Each of the 8 crystals that contain lutetium in this table has its mean nearest-neighbour distance, elastic constant C33 and elastic constant C44 from a PET-OMAD-S calculation run in UPET.

```
crystal	structure	mean nearest-neighbour distance (Å)	C33 (GPa)	C44 (GPa)
LuBi2IO4	P4/mmm	2.410	52	24.4
Ba3Lu2S6	I4/mmm	2.670	76	7.7
Lu2Sc2Si3	P-6m2	2.614	85	17.2
LuTlS2	R-3m	2.795	88	28.3
LuAlP2	P3m1	2.431	116	8.3
LuScPt2Bi2	R3m	2.793	164	43.4
LuRu2Si2	I4/mmm	2.504	236	54.0
LuCo3B2	P6/mmm	2.178	340	120.7
```

As far as this table goes, mean nearest-neighbour distance and elastic constant C44 appear unrelated.